This table holds calculated shear moduli for 6 crystals that contain potassium. The method is PBE, and the program is VASP 6.6.1. The mean atomic mass is not a calculated result. It follows from the formula.

```json
[
  {"crystal": "KMnF3 (cubic perovskite)", "shear modulus (GPa)": 26.86, "mean atomic mass (u)": 30.21},
  {"crystal": "K4Li2AsP (Amm2)", "shear modulus (GPa)": 8.83, "mean atomic mass (u)": 34.52},
  {"crystal": "K4SeS (P4/mmm)", "shear modulus (GPa)": 9.00, "mean atomic mass (u)": 44.57},
  {"crystal": "K2NbBiO6 (Fm-3m)", "shear modulus (GPa)": 92.05, "mean atomic mass (u)": 47.61},
  {"crystal": "KHgCl3 (cubic perovskite)", "shear modulus (GPa)": 8.77, "mean atomic mass (u)": 69.21},
  {"crystal": "KBa4P3O (I4/mcm)", "shear modulus (GPa)": 18.29, "mean atomic mass (u)": 77.48}
]
```

The mean atomic mass and the shear modulus vary here without any clear connection. The shear modulus ranges from 8.77 GPa for KHgCl3 up to 92.05 GPa for K2NbBiO6.